This table holds 10 single layers. For each one it gives the band gap, effective hole mass and effective electron mass, as calculated with PBEsol in GPAW.

```
crystal        band gap (eV)  hole mass (mₑ)  electron mass (mₑ)
MnBiSbTe4               0.32             0.3                0.70
Ga3Sb3TeSe6S2           0.40             0.3                0.32
Zr2SeS3                 0.66             0.2                0.41
Sb2As2Te2SeS3           0.66             0.3                0.25
B2CS                    1.28             0.4                0.46
W3MoO8                  1.28             0.7                0.40
LiNbCl6                 2.20             2.0                2.05
Mg2Br3F                 2.34             0.6                0.52
PbIBr                   2.61             1.4                0.29
AsCl3                   2.96             2.7                0.65
```

Of all crystals here, AsCl3 has the largest effective hole mass. Its value is 2.7 mₑ. The smallest effective hole mass belongs to Zr2SeS3, with 0.2 mₑ. The band gap and the effective hole mass tend to rise together. A larger band gap usually comes with a larger effective hole mass. MnBiSbTe4 and Zr2SeS3 are a counterexample. With 0.66 eV against 0.32 eV, Zr2SeS3 has the larger band gap. But its effective hole mass is smaller: 0.2 mₑ, against 0.3 mₑ for MnBiSbTe4. The mean effective hole mass is 0.3 mₑ for the 4 crystals that contain sulfur, and 1.3 mₑ for the rest.